Crystals of two elements: elastic constant C13, mean nearest-neighbour distance, elastic constant C44 and Debye temperature

Below, the table shows the elastic constant C13, mean nearest-neighbour distance, elastic constant C44 and Debye temperature of 9 crystals of two elements, as we calculate them with SevenNet-l3i5 in SevenNet.

| crystal | structure | C13 (GPa) | mean nearest-neighbour distance (Å) | C44 (GPa) | elastic Debye temperature (K) |
|---|---|---|---|---|---|
| ZrO2 | P4_2/nmc | 49 | 2.10 | 6.85 | 402 |
| La2O3 | P-4m2 | 61 | 2.42 | 23.10 | 318 |
| Cu3Ag2 | R-3m | 79 | 2.61 | 26.25 | 250 |
| AgMo | WC type | 94 | 2.78 | 32.98 | 246 |
| MnB2 | P6/mmm | 167 | 1.90 | 45.71 | 561 |
| CoRh | WC type | 123 | 2.57 | 67.85 | 377 |
| IrRu | P-3m1 | 266 | 2.68 | 93.48 | 332 |
| SiC | wurtzite | 98 | 1.89 | 103.87 | 941 |
| Cr3B2 | P4/mbm | 232 | 2.06 | 187.52 | 758 |

The largest mean nearest-neighbour distance we find is that of AgMo, 2.78 Å, and the smallest mean nearest-neighbour distance is that of SiC, 1.89 Å. The Debye temperature and the mean nearest-neighbour distance mostly move in opposite directions: a higher Debye temperature usually comes with a smaller mean nearest-neighbour distance. Compared with La2O3, CoRh goes against the trend. It has a higher Debye temperature, 377 K instead of 318 K, and still its mean nearest-neighbour distance of 2.57 Å is larger than the 2.42 Å of La2O3.